**Calculated mean nearest-neighbour distance and layer spacing of sheets that contain indium**

The table lists the mean nearest-neighbour distance and layer spacing of 10 sheets that contain indium, calculated with PET-OMat-S+D3(BJ) in UPET 0.3.1.

```json
[
  {"crystal": "In6TeSe4S", "form": "2 layers", "mean nearest-neighbour distance (Å)": 2.682, "layer spacing (Å)": 13.34},
  {"crystal": "InSb3Te4Se2", "form": "2 layers", "mean nearest-neighbour distance (Å)": 2.916, "layer spacing (Å)": 9.66},
  {"crystal": "InTe", "form": "parallel, Te over Te", "mean nearest-neighbour distance (Å)": 2.822, "layer spacing (Å)": 9.54},
  {"crystal": "YInSe2S", "form": "3 layers", "mean nearest-neighbour distance (Å)": 2.708, "layer spacing (Å)": 9.24},
  {"crystal": "In2S3", "form": "3 layers", "mean nearest-neighbour distance (Å)": 2.583, "layer spacing (Å)": 8.85},
  {"crystal": "In6Te3Se2S", "form": "2 layers", "mean nearest-neighbour distance (Å)": 2.718, "layer spacing (Å)": 8.46},
  {"crystal": "GaIn3Se4", "form": "2 layers", "mean nearest-neighbour distance (Å)": 2.590, "layer spacing (Å)": 8.31},
  {"crystal": "In3Se2S", "form": "2 layers", "mean nearest-neighbour distance (Å)": 2.601, "layer spacing (Å)": 8.24},
  {"crystal": "GaIn2Se3", "form": "2 layers", "mean nearest-neighbour distance (Å)": 2.583, "layer spacing (Å)": 8.20},
  {"crystal": "InS", "form": "4 layers", "mean nearest-neighbour distance (Å)": 2.536, "layer spacing (Å)": 8.02}
]
```

A larger layer spacing generally goes with a larger mean nearest-neighbour distance, although not in every case. In2S3 and In3Se2S run against this tendency. In2S3 has the larger layer spacing of the two (8.85 Å against 8.24 Å), yet its mean nearest-neighbour distance is smaller (2.583 Å against 2.601 Å). Separating the 4 crystals that contain tellurium from the rest gives mean layer spacing values of 10.25 Å and 8.48 Å, respectively.